We report calculated defect formation energy and density of states near the Fermi level for 20 point defects in crystals that contain ruthenium. Calculations used PBEsol in VASP 6.6.1.

```
crystal	crystal structure	defect	defect formation energy (eV)	DOS within 0.4 eV of the Fermi level (states/eV per atom)
RuO2	Pa-3	Ru vacancy, cell of 23 atoms	0.81	0.624
Al2CoRu	P4/mmm	Al-on-Co antisite, cell of 32 atoms	1.03	0.534
Al3CoRhRu	Amm2	Al vacancy (next to 2 Co, 4 Rh and 2 Ru), cell of 23 atoms	4.22	0.590
Ta2NbRu3	P4/mmm	Ta-on-Nb antisite, cell of 24 atoms	-0.09	0.853
Ga4Ru3	C2/m	Ru vacancy (10-fold site), cell of 34 atoms	0.78	0.692
ZrRuP	P-62m	P-on-Ru antisite, cell of 27 atoms	1.03	0.488
RuW	WC type	Ru vacancy, cell of 35 atoms	3.17	0.866
RuB2	Pmmn	C interstitial, cell of 25 atoms	5.16	0.261
BaRu2As2	I4/mmm	Ru vacancy, cell of 24 atoms	1.16	0.480
Y2NiRu3	R-3m	H interstitial, cell of 25 atoms	0.03	0.851
Al4CoRu	R-3m	Co-on-Al antisite (10-fold site), cell of 24 atoms	1.36	0.582
Ba3ZnRu2O9	P-3m1	Ru vacancy, cell of 29 atoms	6.14	0.626
Pt5Ru3	C2/m	Ru-on-Pt antisite (next to 7 Pt and 5 Ru), cell of 24 atoms	-0.06	1.052
Ir2RuWO8	Cmm2	Ir vacancy (site 2 of 2), cell of 23 atoms	0.57	0.456
LiIn2Ru	Heusler	Ru vacancy, cell of 31 atoms	-0.19	0.440
Hf3Ru3BiAs2	P3	Hf vacancy, cell of 26 atoms	1.03	0.432
ZnPdRuPb	P4mm	Pd-on-Zn antisite, cell of 32 atoms	0.68	0.542
CoRu2Sn	Heusler	Ru-on-Sn antisite, cell of 32 atoms	1.12	1.403
TiNbAl2Ru4	P4/mmm	Nb vacancy, cell of 31 atoms	4.84	0.729
ZrRuAs	P-62m	Ru vacancy, cell of 26 atoms	1.05	0.524
```

The data give no consistent trend linking density of states near the Fermi level to defect formation energy. The Ru vacancy in Ba3ZnRu2O9 has the highest defect formation energy in the table (6.14 eV), and the Ru vacancy in LiIn2Ru has the lowest defect formation energy (-0.19 eV).

Defects are treated in the neutral charge state. Formation energies are given relative to the pure elements as reservoirs.